The table holds 8 crystals that contain titanium with their elastic constant C13 and bulk modulus, all calculated with MACE-MPA-0 using MACE 0.3.16.

```
crystal     structure  C13 (GPa)  bulk modulus (GPa)
TiCo3Ru3Mo       P4mm      192.1              228.33
TiTa2NbN4        P3m1      165.9              309.21
Hf2TiCN2         I4mm      152.1              281.09
Ti3V3Al2C4       P3m1      115.9              198.92
Ti2InCu        I4/mmm       95.2              104.33
Hf2Ti3CrN6        P-6       93.4              212.42
Mg2ZrTiO6          R3       75.6              145.64
Mg2HfTiO6          R3       75.4              150.43
```

The bulk modulus of TiTa2NbN4, 309.21 GPa, is the highest bulk modulus here, while that of Ti2InCu, 104.33 GPa, is the lowest bulk modulus. The bulk modulus and the elastic constant C13 tend to rise together in this table, although a few rows break the pattern. Mg2HfTiO6 and Ti2InCu do not fit the trend: bulk modulus 150.43 GPa against 104.33 GPa, yet elastic constant C13 75.4 GPa against 95.2 GPa, so the elastic constant C13 of Mg2HfTiO6 is lower. Averaged over the 3 crystals that contain nitrogen, the bulk modulus is 267.57 GPa. For the rest it is 165.53 GPa.